### Calculated electron affinity and band gap of films that contain oxygen

What follows is a table of 9 films that contain oxygen with their electron affinity and band gap, each value calculated with HSE06@PBE in GPAW 26.7.0. The geometries come from an earlier relaxation with PBEsol, not from these calculations.

| crystal | crystal structure | film | electron affinity (eV) | band gap (eV) |
|---|---|---|---|---|
| SnO2(110) | rutile | 6.8 Å | 6.5 | 2.644 |
| SnSiO4(010) | P2_1/c | 6.8 Å | 5.5 | 3.718 |
| SiGeO4(100) | Cmmm | 6.1 Å | 4.4 | 5.182 |
| Al2O3(11-20) | R3m | 4.5 Å | 3.1 | 4.631 |
| LiHC2O2(010) | P-1 | 9.4 Å | 2.8 | 4.467 |
| LiBeBO3(010) | P-1 | 11.9 Å | 1.2 | 6.307 |
| LaYO3(11-20) | P3m1 | 7.6 Å | 1.1 | 4.267 |
| Y2O3(0001) | R-3c | 14.9 Å | 1.0 | 3.720 |
| La2O3(11-20) | P-3m1 | 9.8 Å | 0.9 | 4.019 |

Of all the crystals in the table, LiBeBO3(010) has the largest band gap, at 6.307 eV, while SnO2(110) has the smallest, at 2.644 eV. The electron affinity and the band gap do not seem to be connected in any obvious way here.